I computed the band gaps for 16 crystals that contain oxygen with HSE06, using VASP, and collect the results in the following table. All structures were first relaxed with PBE, and I used them as they were. I did not calculate the mean atomic mass. It is fixed by the chemical formula alone.

```
crystal,structure,mean atomic mass (u),band gap (eV)
TaPO4,Cmmm,45.99,0.2
TaNbCu2O6,R3,49.69,1.7
ZnO,zinc blende,40.69,2.3
TiSnPb2O6,Amm2,67.70,3.2
TiSn3O8,C222,44.33,4.0
HfTiPb2O6,R3m,73.68,4.1
YNbSi2O8,I-4m2,30.50,4.1
Cd2B2O5,P-1,36.27,4.2
Cs2KScV2O8,P3m1,41.41,4.6
Ba2ZrO4,I4/mmm,61.41,4.6
BaSrZr2O6,I4mm,50.34,4.8
Sr3Zr2HfO9,P4/mmm,51.19,4.9
LaGaO3,Imma,51.33,4.9
ZnAl2O4,spinel,26.19,5.7
LuAlO3,R32,49.99,6.1
YAlO3,R-3c,32.78,6.8
```

I looked for a connection between the band gap and the mean atomic mass but see none that is clear. Averaged over the 3 crystals that contain aluminium, the band gap is 6.2 eV. The remaining crystals average 3.7 eV. The band gap is largest for YAlO3, with 6.8 eV, and smallest for TaPO4, with 0.2 eV.

Calculations of this kind do not show whether all of these crystals can be made, and some exist only on paper.